### Elastic constant C11, elastic constant C13 and volume per atom for crystals that contain platinum

The table lists elastic constant C11, elastic constant C13 and volume per atom for 17 crystals that contain platinum. I calculated all values with PBEsol in VASP.

| crystal | C11 (GPa) | C13 (GPa) | volume per atom (Å³) |
|---|---|---|---|
| K4NiPtH4 (P4/mmm) | 34 | 7.9 | 19.4 |
| Pt5Mo (P-62m) | 447 | 223.9 | 15.0 |
| NiPtRu2 (P3m1) | 489 | 189.8 | 13.2 |
| Pt2SeO (P4/mmm) | 205 | 100.4 | 15.0 |
| Ag3Pt (I4/mmm) | 188 | 139.5 | 16.1 |
| Ga3Pt2 (P-3m1) | 200 | 128.3 | 16.3 |
| PtSn3SeS7 (R3m) | 74 | 21.7 | 23.0 |
| AgPt (P-3m1) | 324 | 124.9 | 15.6 |
| Ti2Pt2SiGe (R3m) | 280 | 113.6 | 16.9 |
| Ti2PtSi2 (P4/mbm) | 344 | 125.4 | 14.5 |
| HfPt2 (I4/mmm) | 246 | 168.9 | 16.8 |
| VPt (P4/mmm) | 584 | 167.2 | 13.8 |
| Au8Pt (I4/mmm) | 229 | 175.6 | 16.7 |
| CdPt (P4/mmm) | 253 | 149.5 | 16.7 |
| Rb2PtSi2 (P-3m1) | 19 | 2.1 | 39.7 |
| CdPtS2 (P4/mmm) | 185 | 55.0 | 17.3 |
| Rb2PtC2 (P-3m1) | 38 | 9.9 | 25.7 |

Crystals with a higher elastic constant C11 mostly have a smaller volume per atom. Ti2Pt2SiGe and Ag3Pt go against this. Ti2Pt2SiGe has the higher elastic constant C11 (280 GPa against 188 GPa), yet its volume per atom is larger: 16.9 Å³ against 16.1 Å³. HfPt2 and Ga3Pt2 break the tendency too. HfPt2 has the higher elastic constant C11 (246 GPa against 200 GPa), yet its volume per atom is larger (16.8 Å³ against 16.3 Å³). Of all entries, VPt has the highest elastic constant C11 (584 GPa) and Rb2PtSi2 the lowest (19 GPa).